## Crystals that contain silver: calculated longitudinal speed of sound, Debye temperature and elastic constant C13

For 10 crystals that contain silver, we calculated the longitudinal speed of sound, Debye temperature and elastic constant C13 with PET-OMAD-S, using UPET 0.3.1. The results are collected in the table below.

```
crystal      structure  longitudinal speed of sound (km/s)  elastic Debye temperature (K)  C13 (GPa)
Li4Ag2PbBi         R3m                                2.94                         180.50         19
AlAgAu             R3m                                3.56                         194.67        100
Ag4Au             R-3m                                3.74                         231.60         87
AlGaAg2Se4         I-4                                3.77                         187.37         50
HfAg            P4/nmm                                3.93                         259.78         95
ZnCuAgSiSe4        I-4                                4.21                         244.31         57
Ti2Ag           I4/mmm                                4.63                         283.72        100
TiAlAg2           P4mm                                4.76                         317.85         98
AlCuAg             R3m                                4.77                         328.92         83
TiAgIr2         P4/mmm                                5.13                         381.37        188
```

A higher longitudinal speed of sound is mostly accompanied by a higher Debye temperature in this set, though not in every case. AlGaAg2Se4 runs against this trend. Its longitudinal speed of sound is higher than that of AlAgAu (3.77 km/s against 3.56 km/s), yet its Debye temperature is lower (187.37 K against 194.67 K). The Debye temperature ranges from 180.50 K for Li4Ag2PbBi to 381.37 K for TiAgIr2. Taking only the 3 crystals that contain titanium, the mean Debye temperature comes to 327.65 K. Over all other entries it is 232.45 K.